The table lists the minimum optical phonon frequency and volume per atom of 6 crystals that contain copper, calculated with r2SCAN in VASP 6.6.1.

```json
[
  {"crystal": "CuRu", "structure": "P4/mmm", "min. optical phonon at Γ (cm⁻¹)": 155, "volume per atom (Å³)": 12.79},
  {"crystal": "Cu2O", "structure": "Pn-3m", "min. optical phonon at Γ (cm⁻¹)": 87, "volume per atom (Å³)": 12.86},
  {"crystal": "KCuH3", "structure": "cubic perovskite", "min. optical phonon at Γ (cm⁻¹)": 194, "volume per atom (Å³)": 10.06},
  {"crystal": "Cu3Pt", "structure": "Cu3Au type", "min. optical phonon at Γ (cm⁻¹)": 142, "volume per atom (Å³)": 12.54},
  {"crystal": "Ga2Cu", "structure": "P4/mmm", "min. optical phonon at Γ (cm⁻¹)": 68, "volume per atom (Å³)": 15.20},
  {"crystal": "Ga2Cu2TeS3", "structure": "C2", "min. optical phonon at Γ (cm⁻¹)": 74, "volume per atom (Å³)": 20.57}
]
```

In most cases, a crystal with a larger volume per atom shows a lower minimum optical phonon frequency. CuRu runs against this tendency: its volume per atom is larger than that of Cu3Pt (12.79 Å³ against 12.54 Å³), yet its minimum optical phonon frequency is higher (155 cm⁻¹ against 142 cm⁻¹).